Log entry: substitution energy, change in volume per atom and distance to the site's neighbours of copper-doped crystals that contain silver

The numbers in this table are calculated, not measured: substitution energy, change in volume per atom and distance to the site's neighbours for 7 copper-doped crystals that contain silver, from PET-MAD-S 1.6 runs in UPET.

```
crystal    crystal structure                      defect  substitution energy (eV)  change in volume (%)  mean distance to neighbours (Å)
Ta2Al5Ag              P4/mmm  Cu-doped, cell of 32 atoms                    -0.865                  -1.3                             2.78
LiTa2AgO6                 R3  Cu-doped, cell of 40 atoms                    -0.026                  -1.8                             2.09
AgAu7                  Fm-3m  Cu-doped, cell of 32 atoms                     0.090                  -1.0                             2.87
Ag3Pt             Cu3Au type  Cu-doped, cell of 32 atoms                     0.118                  -1.1                             2.82
TiAg                  P4/nmm  Cu-doped, cell of 32 atoms                     0.299                  -0.8                             2.88
Ag3Au                 I4/mmm  Cu-doped, cell of 32 atoms                     0.569                  -1.2                             2.86
Mg4Ag3Au               Im-3m  Cu-doped, cell of 32 atoms                     0.932                  -1.4                             2.78
```

The distance to the site's neighbours runs from 2.09 Å for Cu-doped LiTa2AgO6 up to 2.88 Å for Cu-doped TiAg. Distance to the site's neighbours and change in volume per atom tend to go up together here: where the distance to the site's neighbours is larger, the change in volume per atom is mostly larger as well. Not every pair follows it. For Cu-doped Ag3Au the distance to the site's neighbours is 2.86 Å and for Cu-doped Ag3Pt it is 2.82 Å, but the change in volume per atom of Cu-doped Ag3Au (-1.2 %) is smaller than that of Cu-doped Ag3Pt (-1.1 %). All defects here are neutral. Their energies refer to atoms exchanged with the pure elements.